The data cover 9 crystals of space group P4mm. For each one the table gives the formation energy, Fermi velocity and volume per atom. We calculated them with PBE+D3(BJ), using GPAW 26.7.0.

<table>
<tr><th>crystal</th><th>formation energy (eV/atom)</th><th>mean Fermi velocity (×10⁵ m/s)</th><th>volume per atom (Å³)</th></tr>
<tr><td>Al2BiSb</td><td>0.083</td><td>4.7</td><td>26.57</td></tr>
<tr><td>Fe2AsI</td><td>0.024</td><td>3.1</td><td>19.46</td></tr>
<tr><td>Ga2BiSb</td><td>0.008</td><td>6.0</td><td>24.75</td></tr>
<tr><td>CuSbSe2</td><td>-0.018</td><td>9.2</td><td>22.55</td></tr>
<tr><td>Fe2PBr</td><td>-0.064</td><td>2.6</td><td>17.54</td></tr>
<tr><td>Fe2AsCl</td><td>-0.070</td><td>3.1</td><td>17.64</td></tr>
<tr><td>Cu2TeS</td><td>-0.092</td><td>4.6</td><td>18.31</td></tr>
<tr><td>Ni2TeSe</td><td>-0.209</td><td>3.7</td><td>17.95</td></tr>
<tr><td>CuBiO2</td><td>-0.703</td><td>5.1</td><td>14.15</td></tr>
</table>

Among these crystals, the volume per atom of Al2BiSb is largest, at 26.57 Å³. The volume per atom of CuBiO2 is smallest, at 14.15 Å³. Sorting by volume per atom roughly sorts by formation energy too. Crystals with a larger volume per atom mostly have a higher formation energy. The trend does not hold for Cu2TeS and Fe2PBr. Volume per atom: 18.31 Å³ for Cu2TeS, 17.54 Å³ for Fe2PBr. Formation energy: -0.092 eV/atom for Cu2TeS, -0.064 eV/atom for Fe2PBr. So Cu2TeS has the larger volume per atom, but its formation energy is lower. For the 3 crystals that contain antimony, the volume per atom averages 24.62 Å³. For the remaining crystals it averages 17.51 Å³.